### Crystals of space group Pmmn: band gap, effective hole mass and mean nearest-neighbour distance

For 6 crystals of space group Pmmn, the band gap, effective hole mass and mean nearest-neighbour distance below were calculated with PBE+D3(BJ) using VASP. Unlike the other columns, the mean atomic mass comes from the formula alone.

\begin{tabular}{lrrrr}
\hline
crystal & band gap (eV) & hole mass (mₑ) & mean atomic mass (u) & mean nearest-neighbour distance (Å) \\
\hline
InClO & 2.36 & 1.44 & 55.4 & 2.2845 \\
ZrBrN & 1.81 & 0.71 & 61.7 & 2.3451 \\
ZrIN & 1.25 & 0.38 & 77.4 & 2.4135 \\
WMoS4 & 0.81 & 0.68 & 68.0 & 2.4015 \\
WMoSe4 & 0.79 & 0.89 & 99.3 & 2.5310 \\
Ta2Se5 & 0.47 & 0.82 & 108.1 & 2.3906 \\
\hline
\end{tabular}

InClO has the largest band gap in the table (2.36 eV), Ta2Se5 the smallest band gap (0.47 eV). The band gap mostly falls as the mean atomic mass rises, being smaller in crystals whose mean atomic mass is higher. ZrIN and WMoS4 run against the tendency. ZrIN has the higher mean atomic mass, 77.4 u against 68.0 u, yet the larger band gap, 1.25 eV against 0.81 eV.